Computed distance to the site's neighbours and change in volume per atom for a set of point defects in crystals that contain phosphorus

Values of distance to the site's neighbours and change in volume per atom are given for 9 point defects in crystals that contain phosphorus. They were obtained from GFN1-xTB calculations run in tblite.

| crystal | crystal structure | defect | mean distance to neighbours (Å) | change in volume (%) |
|---|---|---|---|---|
| Al5InP6 | Cm | Sn-doped, cell of 24 atoms | 2.64 | -0.9 |
| Al4AsP3 | Pm | 12.5% Zn | 2.52 | 1.8 |
| Al2AsP | P-4m2 | 25% Te | 2.65 | 6.1 |
| Al3Ga2As3P2 | Cm | 16.7% Si | 2.34 | 1.4 |
| Al2GaAs2P | Cm | 25% Te | 2.67 | 4.6 |
| Al5GaP6 | C222 | S-doped, cell of 24 atoms | 2.44 | 1.9 |
| In3As2P | I-4m2 | 6.67% Pb, −1.5% biaxial strain in the (001) plane | 2.74 | 1.3 |
| AlGa2As2P | P3m1 | 12.5% Si | 2.38 | 0.4 |
| AlP | wurtzite | As-doped, cell of 36 atoms | 2.46 | -0.2 |

In3As2P with 6.67% Pb has the largest distance to the site's neighbours in the table, 2.74 Å. The smallest is that of Al3Ga2As3P2 with 16.7% Si, 2.34 Å. The distance to the site's neighbours does not follow the change in volume per atom in any consistent way here.